We calculated the ionisation energy and band gap for 8 films that contain magnesium using revPBE+D3(BJ) in CP2K 2026.2, and the results are gathered in the table. Structures were relaxed with PBEsol first, and the properties were then calculated on those fixed structures with a different method.

| crystal | crystal structure | film | ionisation energy (eV) | band gap (eV) |
|---|---|---|---|---|
| CaMgSi(010) | Pnma | 8.8 Å | 3.425 | 0.348 |
| MgZnO2(010) | Pmc2_1 | 16.8 Å | 5.012 | 1.744 |
| MgO(11-20) | wurtzite | 6.6 Å | 5.355 | 3.060 |
| MgHg2SeS2(100) | I-4m2 | 8.4 Å | 5.631 | 1.153 |
| MgSnO3(0001) | R-3 | 4.7 Å | 5.661 | 3.201 |
| MgZnCd2S4(11-20) | P3m1 | 6.0 Å | 6.029 | 2.516 |
| MgSiO3(100) | C2/m | 20.7 Å | 6.419 | 3.243 |
| Mg3H2Cl4(100) | I4/mmm | 3.6 Å | 7.366 | 4.469 |

Crystals with a larger band gap tend to have a higher ionisation energy as well, though the trend has exceptions. There are exceptions, MgZnO2(010) among them. Its band gap (1.744 eV) is larger than that of MgHg2SeS2(100) (1.153 eV), while its ionisation energy (5.012 eV) is lower than that of MgHg2SeS2(100) (5.631 eV). The largest band gap in the table belongs to Mg3H2Cl4(100), at 4.469 eV. At the other end, CaMgSi(010) has the smallest band gap, at 0.348 eV.